Crystals of four elements: calculated mean nearest-neighbour distance, effective electron mass and density

Using r2SCAN as implemented in VASP, we computed the mean nearest-neighbour distance, effective electron mass and density of 16 crystals of four elements. The table below summarizes these values.

| crystal | mean nearest-neighbour distance (Å) | electron mass (mₑ) | density (g/cm³) |
|---|---|---|---|
| LaAl2BiO6 (I-42m) | 2.021 | 0.308 | 7.7 |
| CaGaSiH (P3m1) | 2.065 | 0.264 | 3.4 |
| Mg3CdSeS3 (Amm2) | 2.481 | 0.231 | 3.1 |
| AlGa6InN8 (Cm) | 1.941 | 0.181 | 5.9 |
| CaSbAsO6 (P312) | 1.924 | 0.429 | 4.9 |
| BaSr2Sn3O9 (P-3m1) | 2.204 | 0.215 | 6.6 |
| GaAgHg2S4 (I-42m) | 2.393 | 0.081 | 6.2 |
| GeSnTeSe (P4mm) | 2.788 | 0.212 | 5.9 |
| GaH3NF3 (Aem2) | 1.460 | 0.536 | 3.3 |
| AlGaIn3Sb5 (Cm) | 2.720 | 0.026 | 5.3 |
| ZrHfGe2O8 (I-4) | 1.835 | 1.038 | 7.2 |
| HfAl2SnO6 (P4/mmm) | 1.974 | 0.541 | 7.4 |
| Ba2TiSnO6 (Pmm2) | 2.140 | 0.390 | 6.6 |
| SiGe7Sn2C10 (C2) | 1.983 | 0.330 | 5.9 |
| YAlGa2N4 (I-4m2) | 2.031 | 0.277 | 6.0 |
| Al8Sb6AsP (Amm2) | 2.548 | 0.237 | 4.0 |

As a rule, though not without exceptions, a larger mean nearest-neighbour distance goes along with a smaller effective electron mass in this set. An exception is Ba2TiSnO6: its mean nearest-neighbour distance is larger than that of AlGa6InN8 (2.140 Å against 1.941 Å), yet its effective electron mass is larger (0.390 mₑ against 0.181 mₑ). Of all the entries, GeSnTeSe reaches the largest mean nearest-neighbour distance, 2.788 Å, whereas GaH3NF3 shows the smallest, 1.460 Å.

The calculations do not establish that every crystal listed here can be made, and a few of them exist only on paper.